This table contains defect formation energy and maximum gap near the Fermi level of 11 aluminium vacancies, computed at the r2SCAN level with VASP 6.6.1.

| crystal | crystal structure | defect | defect formation energy (eV) | max. gap near the Fermi level (eV) |
|---|---|---|---|---|
| Al2O3 | R-3 | Al vacancy (site 3 of 3), cell of 39 atoms | 11.802 | 5.9 |
| ScAl2BiO6 | R3 | Al vacancy (site 2 of 2), cell of 39 atoms | 10.379 | 3.7 |
| AlN | wurtzite | Al vacancy, cell of 47 atoms | 9.553 | 3.4 |
| ZnAl2S4 | spinel | Al vacancy, cell of 27 atoms | 6.940 | 2.5 |
| Al4As3P | Amm2 | Al vacancy (next to 3 As and 1 P), cell of 63 atoms | 5.039 | 1.4 |
| AlGaAg2Te4 | I-4 | Al vacancy, cell of 31 atoms | 3.078 | 1.1 |
| Al4SbP3 | Cm | Al vacancy (site 4 of 4), cell of 31 atoms | 4.877 | 1.1 |
| Al6Sb3AsP2 | Pmm2 | Al vacancy (site 1 of 6), cell of 23 atoms | 4.674 | 1.0 |
| Al6PN5 | Cm | Al vacancy (site 1 of 6), cell of 35 atoms | 2.024 | 1.0 |
| Al3Ga2InN6 | Pm | Al vacancy (site 2 of 3), cell of 23 atoms | 8.825 | 0.6 |
| Al5SbAs3P | Cm | Al vacancy (next to 1 As, 1 P and 2 Sb), cell of 29 atoms | 3.199 | 0.3 |

The defect formation energy ranges from 2.024 eV for the Al vacancy in Al6PN5 to 11.802 eV for the Al vacancy in Al2O3. Crystals with a larger maximum gap near the Fermi level mostly have a higher defect formation energy as well. Not all crystals follow this pattern. For the Al vacancy in AlGaAg2Te4, the maximum gap near the Fermi level is 1.1 eV and thus larger than the 0.6 eV of the Al vacancy in Al3Ga2InN6, while the defect formation energy of the Al vacancy in AlGaAg2Te4 (3.078 eV) is lower than that of the Al vacancy in Al3Ga2InN6 (8.825 eV). A mean defect formation energy of 3.963 eV is found for the 5 crystals that contain phosphorus. For the others, the mean is 8.429 eV. Defect energies are given for neutral defects, with atoms exchanged with the pure elements.